# Zinc vacancies: outward shift of the neighbours and maximum shift of a host atom

The table lists outward shift of the neighbours and maximum shift of a host atom for 12 zinc vacancies. All values were calculated with PET-OMat-S in UPET.

| crystal | crystal structure | defect | mean outward shift of neighbours (Å) | max. shift of a host atom (Å) |
|---|---|---|---|---|
| ZnSiO3 | R32 | Zn vacancy, cell of 39 atoms | 0.067 | 0.37 |
| MgZn5Cd2O8 | P3m1 | Zn vacancy (site 3 of 5), cell of 47 atoms | 0.294 | 0.31 |
| Zn7TeSe2S4 | R3m | Zn vacancy (site 4 of 7), cell of 41 atoms | -0.259 | 0.29 |
| MgZn3O4 | P3m1 | Zn vacancy (site 1 of 3), cell of 31 atoms | 0.177 | 0.23 |
| ZnSiP2 | I-42d | Zn vacancy, cell of 31 atoms | -0.172 | 0.18 |
| MgZn5Se6 | Pmm2 | Zn vacancy (site 2 of 3), cell of 23 atoms | -0.075 | 0.18 |
| La2ZnNiO6 | R-3 | Zn vacancy, cell of 39 atoms | 0.019 | 0.14 |
| ZnSe | R3m | Zn vacancy (site 2 of 4), cell of 31 atoms | -0.058 | 0.14 |
| MgZn2Te3 | P-4m2 | Zn vacancy (site 1 of 2), cell of 23 atoms | -0.090 | 0.12 |
| HfZn2 | cubic Laves | Zn vacancy, cell of 23 atoms | -0.089 | 0.10 |
| Mg4ZnO5 | R-3m | Zn vacancy, cell of 39 atoms | 0.084 | 0.09 |
| ZnS | wurtzite | Zn vacancy, −0.5% biaxial strain in the (0001) plane, cell of 35 atoms | -0.026 | 0.05 |

In this table, outward shift of the neighbours and maximum shift of a host atom show no clear relation. The maximum shift of a host atom of the Zn vacancy in ZnSiO3 is 0.37 Å, the largest here. The maximum shift of a host atom of the Zn vacancy in ZnS is 0.05 Å, the smallest here.